### Calculated values of effective hole mass and maximum atomic spin moment for crystals that contain oxygen

The following table reports calculated effective hole mass and maximum atomic spin moment for 6 crystals that contain oxygen, obtained with PBEsol in Quantum ESPRESSO. The column for the mean atomic mass contains values derived from the chemical formulae, not from the calculations.

```
crystal       structure  hole mass (mₑ)  max. spin moment of an atom (μB)  mean atomic mass (u)
Cr2CuAgO4          C2/m             1.2                              2.36                  42.4
Rb2FeO4            Cmcm             2.3                              1.21                  41.5
TiZn2Ni2SiO8       Imm2             1.7                              1.52                  32.3
Mn3ZnO7             R-3             4.9                              2.41                  31.1
MgMn2O4            Fddd             3.6                              3.06                  28.3
LiMnPO4            Pnma             3.1                              4.11                  22.4
```

The largest maximum atomic spin moment in the table belongs to LiMnPO4 (4.11 μB) and the smallest maximum atomic spin moment to Rb2FeO4 (1.21 μB). In general, the mean atomic mass decreases as the maximum atomic spin moment increases, so that a larger maximum atomic spin moment mostly goes with a lower mean atomic mass. For Cr2CuAgO4 and Rb2FeO4 the trend is reversed: Cr2CuAgO4 has the larger maximum atomic spin moment of the two (2.36 μB against 1.21 μB), while its mean atomic mass is higher (42.4 u against 41.5 u). Separating the 3 crystals that contain manganese from the rest gives mean values of the maximum atomic spin moment of 3.19 μB and 1.70 μB, respectively.